**Elastic constant C12, longitudinal speed of sound and elastic constant C13 in a set of crystals that contain zirconium**

The table lists 8 crystals that contain zirconium with their elastic constant C12, longitudinal speed of sound and elastic constant C13. All values were calculated with MACE-MPA-0 in MACE 0.3.16.

| crystal | C12 (GPa) | longitudinal speed of sound (km/s) | C13 (GPa) |
|---|---|---|---|
| Zr3Ge3N8 (R3) | 69.5 | 5.61 | 79 |
| MgZr2ZnO6 (R3) | 113.7 | 6.71 | 83 |
| La4Zr3O12 (R-3) | 132.6 | 5.96 | 87 |
| ZrVC2 (P4/mmm) | 190.7 | 8.49 | 101 |
| ZrSi5N8 (R-3m) | 141.4 | 10.65 | 112 |
| ZrHfNbN3 (I4mm) | 259.4 | 6.73 | 163 |
| Zr2Ta3C2N3 (I4mm) | 282.0 | 6.36 | 171 |
| Zr2TiN3 (P-3m1) | 159.5 | 8.06 | 182 |

The highest elastic constant C13 belongs to Zr2TiN3, with 182 GPa. The lowest elastic constant C13 belongs to Zr3Ge3N8, with 79 GPa. Here elastic constant C12 and elastic constant C13 mostly rise together. A higher elastic constant C12 usually comes with a higher elastic constant C13. Compare ZrHfNbN3 and Zr2TiN3. ZrHfNbN3 has the higher elastic constant C12, 259.4 GPa against 159.5 GPa. But its elastic constant C13, 163 GPa, is lower than the 182 GPa of Zr2TiN3.